Calculated density and volume per atom of crystals of space group P2/m

For 10 crystals of space group P2/m, we calculated the density and volume per atom with PBE, using VASP 6.6.1. The results are collected in the table below.

```
crystal     density (g/cm³)  volume per atom (Å³)
Ca5CdO6               4.025                  14.1
Li2CoGeO4             4.710                   9.2
Co2NiRuSi8            5.150                  13.5
ZrTi2VC2N2            5.848                  10.3
ScNb3                 6.980                  19.3
AlCu5                 7.666                  12.4
Ta3NbO8               8.792                  12.0
NbMo3N4               8.825                  10.3
RhIr3O8              10.262                  10.9
Hf5Nb3N8             11.706                  11.4
```

At the top end of the volume per atom values sits ScNb3 with 19.3 Å³. At the bottom end is Li2CoGeO4 with 9.2 Å³. The volume per atom and the density vary largely independently of each other across the table. The density follows directly from two quantities: the mean atomic mass and the volume per atom. Their ratio, taken in u per Å³ and multiplied by 1.6605, gives g/cm³.